Computed change in volume per atom, density of states near the Fermi level and distance to the site's neighbours of selected germanium-doped crystals

Listed are 10 germanium-doped crystals together with their change in volume per atom, density of states near the Fermi level and distance to the site's neighbours. The values were calculated in VASP with PBE.

```
crystal    crystal structure                      defect  change in volume (%)  DOS within 0.4 eV of the Fermi level (states/eV per atom)  mean distance to neighbours (Å)
GaInP2                  R-3m  Ge-doped, cell of 28 atoms                  4.49                                                      0.311                           2.6901
ScAlAs2                 R-3m  Ge-doped, cell of 28 atoms                  1.25                                                      0.237                           2.7463
Ir2Si3                 P-3m1  Ge-doped, cell of 30 atoms                  0.80                                                      0.250                           2.5753
AlCu                 WC type  Ge-doped, cell of 36 atoms                  0.62                                                      0.258                           2.7278
TiTaSi2                 Immm  Ge-doped, cell of 32 atoms                  0.58                                                      0.501                           2.8598
TaAlSiC                  R3m  Ge-doped, cell of 28 atoms                  0.56                                                      0.284                           2.9311
Sc4Ir7Si6              Im-3m  Ge-doped, cell of 34 atoms                  0.44                                                      0.419                           2.5798
CrAl10W                 P312  Ge-doped, cell of 36 atoms                  0.25                                                      0.262                           2.8134
TiAl6W                  C2/m  Ge-doped, cell of 24 atoms                  0.10                                                      0.345                           2.8138
TiAs                P6_3/mmc  Ge-doped, cell of 32 atoms                  0.06                                                      0.550                           2.5573
```

For this set of crystals, knowing the density of states near the Fermi level gives little indication of the distance to the site's neighbours. Separating the 5 crystals that contain aluminium from the others gives mean distance to the site's neighbours values of 2.8065 Å and 2.6525 Å respectively.